### Crystals that contain strontium: minimum direct gaps

We calculate the minimum direct gaps of 15 crystals that contain strontium with rSCAN, using VASP 6.6.1, and collect the values in the table below. A relaxation with PBEsol provides the crystal structures used here. The mean atomic mass in the table is not a result of the calculations but follows from the formula.

```
crystal	minimum direct gap (eV)	mean atomic mass (u)
SrCaTi2O6 (Imm2)	2.7	32
BaSrTi2O6 (P4/mmm)	2.5	42
BaSrTi2O6 (Fm-3m)	2.2	42
Sr2ZrSnO6 (Pmm2)	3.7	48
BaSrZr2O6 (Pmm2)	4.1	50
BaSrZr2O6 (Fm-3m)	3.8	50
Sr3HfSnO7 (I4mm)	4.1	56
SrP (P-62m)	1.4	59
SrSn2PbO6 (Fm-3m)	2.1	63
Sr2Si (Pnma)	0.5	68
BaSrHf2O6 (Fm-3m)	4.2	68
SrHf2PbO6 (Fm-3m)	3.7	75
SrAs (P-62m)	1.2	81
Sr4GeTe4Se (R3m)	1.3	101
RbSrI3 (Pnma)	4.0	111
```

The minimum direct gap is largest for BaSrHf2O6, at 4.2 eV, and smallest for Sr2Si, at 0.5 eV. We find no clear connection between the mean atomic mass and the minimum direct gap of these crystals. The 10 crystals that contain oxygen have a mean minimum direct gap of 3.3 eV, the others a mean of 1.7 eV.